### Results for crystals of three elements: density of states near the Fermi level and net spin moment per atom

Using Quantum ESPRESSO 7.5 with PBE, we computed density of states near the Fermi level and net spin moment per atom for 15 crystals of three elements. The values follow.

```
crystal	structure	DOS within 0.2 eV of the Fermi level (states/eV per atom)	net moment per atom (μB)
CrGeTe2	Pnnm	0.26	1.00
Ti2CrN3	I4/mmm	0.37	0.34
VBiO3	P4mm	0.40	0.37
MnCrSe2	P4/mmm	0.47	2.15
CaMn2Ge2	I4/mmm	0.56	0.89
CrWN2	Imm2	0.56	0.38
FeCoB2	Pmn2_1	0.58	0.28
MnNiP	P-62m	0.63	0.78
TiCrSe3	R3c	0.66	0.46
FeNiO3	R-3	0.66	0.00
BaCr2As2	I4/mmm	0.73	0.96
Cs2MoCl6	Fm-3m	0.77	0.22
LiIrF6	R-3	0.82	0.25
FeCoNi2	F-43m	1.13	1.42
MnFe2Co2	Fmmm	1.34	1.84
```

The density of states near the Fermi level spans from 0.26 states/eV per atom for CrGeTe2 to 1.34 states/eV per atom for MnFe2Co2. In this set, the net spin moment per atom does not follow the density of states near the Fermi level in any clear way. Averaged over the 3 crystals that contain cobalt, the density of states near the Fermi level is 1.02 states/eV per atom. For the rest it is 0.57 states/eV per atom.